Computed maximum shift of a host atom, defect formation energy and outward shift of the neighbours of point defects in crystals that contain tellurium

For 9 point defects in crystals that contain tellurium, the maximum shift of a host atom, defect formation energy and outward shift of the neighbours given here were computed with PET-MAD-S 1.6, using UPET.

| crystal | crystal structure | defect | max. shift of a host atom (Å) | defect formation energy (eV) | mean outward shift of neighbours (Å) |
|---|---|---|---|---|---|
| Cd4TeSe2S | P3m1 | S vacancy, cell of 31 atoms | 0.83 | 2.993 | -0.1 |
| Cd2TeS | P3m1 | Cd vacancy (next to 3 S and 1 Te), cell of 35 atoms | 0.28 | 2.617 | 0.0 |
| Cu3TeS3Cl | Cm | Te vacancy, +0.5% biaxial strain in the (11-20) plane, cell of 31 atoms | 0.45 | 2.068 | -0.2 |
| SnTe | rock salt | Te-on-Sn antisite, cell of 32 atoms | 0.06 | 1.758 | 0.1 |
| ZnHg4Te5 | R3m | Te vacancy (site 2 of 5), cell of 29 atoms | 2.22 | 1.572 | -0.2 |
| InSbTe3 | P-1 | Sb-on-In antisite, cell of 30 atoms | 0.31 | 0.758 | 0.0 |
| Sn3Te2Se | P-3m1 | Sn vacancy (next to 6 Te), cell of 23 atoms | 0.16 | 0.555 | 0.0 |
| Zn2TeSe | R3m | Te-on-Se antisite, +0.5% biaxial strain in the (0001) plane, cell of 28 atoms | 0.15 | 0.481 | 0.1 |
| InTlTe2 | I4/mcm | In-on-Tl antisite, cell of 32 atoms | 0.02 | 0.470 | 0.0 |

On the whole, the outward shift of the neighbours runs against the maximum shift of a host atom. Where the maximum shift of a host atom is larger, the outward shift of the neighbours is usually smaller. Compare the Te-on-Se antisite in Zn2TeSe with the In-on-Tl antisite in InTlTe2. The former has the larger maximum shift of a host atom, 0.15 Å against 0.02 Å, but its outward shift of the neighbours is larger, 0.1 Å against 0.0 Å.